This table gives the formation energy, shear modulus and minimum optical phonon frequency of 15 crystals that contain zinc. The figures were calculated, using SevenNet-l3i5+D3(BJ) within SevenNet.

```
crystal      structure  formation energy (eV/atom)  shear modulus (GPa)  min. optical phonon at Γ (cm⁻¹)
ZnSnSe2            R3m                       -0.38                    9                             30.6
Zn2Cd5HgSe8       P3m1                       -0.51                   13                             14.5
ZnHgTeSe           R3m                       -0.31                   14                             25.4
Zn4CdTe5           R3m                       -0.39                   17                             22.7
Zn5TeSe2S2       I-4m2                       -0.68                   22                             39.8
Cs2ZnCdO3           Pc                       -1.20                   23                             45.6
Zn4CdS5            R3m                       -0.82                   25                             36.0
Zn4SiSnO8          I-4                       -1.72                   30                             77.0
MgZn4CdO6           Cm                       -1.57                   33                             55.3
ZnInTlO4           R3m                       -1.22                   35                             58.8
MgZn5O6             R3                       -1.66                   38                             95.3
Mg3ZnF8           Pmmm                       -3.30                   46                             70.6
ScZnInO4           R3m                       -2.23                   50                             77.5
ZnAl2SnO6        P-3m1                       -2.17                   56                             60.2
MgZnSi2O6       Pmc2_1                       -2.41                  130                            138.4
```

For the minimum optical phonon frequency, the extremes are MgZnSi2O6 (138.4 cm⁻¹) and Zn2Cd5HgSe8 (14.5 cm⁻¹), the former being the highest and the latter the lowest. There is a tendency, rather than a strict rule, for a higher formation energy to accompany a lower minimum optical phonon frequency. One case running against this is MgZn5O6, whose formation energy (-1.66 eV/atom) exceeds that of Mg3ZnF8 (-3.30 eV/atom) while its minimum optical phonon frequency (95.3 cm⁻¹) is higher than that of Mg3ZnF8 (70.6 cm⁻¹). Compare also ZnSnSe2 with Zn2Cd5HgSe8. Of the two, ZnSnSe2 has the higher formation energy, -0.38 eV/atom as opposed to -0.51 eV/atom, and yet the higher minimum optical phonon frequency, 30.6 cm⁻¹ as opposed to 14.5 cm⁻¹. The 4 crystals that contain magnesium have a mean minimum optical phonon frequency of 89.9 cm⁻¹, the others a mean of 44.4 cm⁻¹.